Below are elastic constant C11 and lattice parameter a of 9 crystals of the CsCl type. All values come from PBE calculations in GPAW.

| crystal | C11 (GPa) | a (Å) |
|---|---|---|
| AlRu | 312.1 | 3.01 |
| FeRh | 253.5 | 3.01 |
| HfCo | 250.9 | 3.17 |
| ZnCu | 122.3 | 2.97 |
| YHg | 89.0 | 3.73 |
| InCu | 66.0 | 3.29 |
| InAu | 64.0 | 3.50 |
| InAg | 48.1 | 3.50 |
| LiMg | 36.4 | 3.43 |

The elastic constant C11 ranges from 36.4 GPa for LiMg to 312.1 GPa for AlRu. Crystals with a larger lattice parameter a mostly have a lower elastic constant C11. An exception: the lattice parameter a of YHg is larger than that of LiMg (3.73 Å against 3.43 Å), whereas its elastic constant C11 is higher (89.0 GPa against 36.4 GPa). Down the group, the elastic constant C11 does not change in one direction: InCu 66.0 GPa, InAg 48.1 GPa, InAu 64.0 GPa. Averaged over the 3 crystals that contain indium, the elastic constant C11 is 59.4 GPa. For the rest it is 177.4 GPa.